The following table summarises calculated mean nearest-neighbour distances for 11 crystals that contain boron, obtained with PBE+D3(BJ) in VASP 6.6.1. The mean atomic mass given in the table is not a calculated result but follows directly from the chemical formula.

```
crystal           mean atomic mass (u)  mean nearest-neighbour distance (Å)
Al2BAs3 (I-4m2)                     48                                2.300
AlBAs2 (P3m1)                       47                                2.198
Al3B5P8 (P3m1)                      24                                2.037
AlB3P4 (P-6m2)                      23                                1.982
ScB5P6 (P-62m)                      24                                1.926
AlB6P7 (Fmm2)                       22                                1.872
Al2InBN4 (Cm)                       29                                1.779
Al2B4P3N3 (Amm2)                    19                                1.661
B5SbN6 (P-6m2)                      22                                1.652
GaB5P3N3 (Amm2)                     22                                1.619
MgB2H8 (P-3m1)                       5                                1.273
```

The mean nearest-neighbour distance ranges from 1.273 Å for MgB2H8 to 2.300 Å for Al2BAs3. The mean nearest-neighbour distance and the mean atomic mass broadly rise together. Where the mean nearest-neighbour distance is larger, the mean atomic mass is usually higher too. Comparing AlB3P4 with Al2InBN4 shows a departure from the tendency: AlB3P4 has the larger mean nearest-neighbour distance (1.982 Å versus 1.779 Å) but the lower mean atomic mass (23 u versus 29 u).